# Crystals of space group I-42m: lattice parameter c and volume per atom

Using MS0 in VASP, we obtain the lattice parameter c and volume per atom of 6 crystals of space group I-42m. The table below lists the results. The column for mean atomic mass comes from the formula alone and not from the calculations.

| crystal | c (Å) | volume per atom (Å³) | mean atomic mass (u) |
|---|---|---|---|
| InCd2AuSe4 | 12.11 | 28.1 | 107 |
| Ga4GeSb2Te | 12.15 | 27.7 | 90 |
| Au3PS4 | 10.79 | 20.7 | 94 |
| Cu3PS4 | 10.21 | 17.1 | 44 |
| Ag3PS4 | 10.84 | 21.8 | 60 |
| ZrHf3O8 | 10.44 | 11.1 | 63 |

On the whole, the volume per atom rises with the lattice parameter c, with some exceptions. Compared with InCd2AuSe4, Ga4GeSb2Te has a larger lattice parameter c, 12.15 Å against 12.11 Å, but a volume per atom that is smaller, 27.7 Å³ against 28.1 Å³. The volume per atom is largest for InCd2AuSe4, at 28.1 Å³, and smallest for ZrHf3O8, at 11.1 Å³.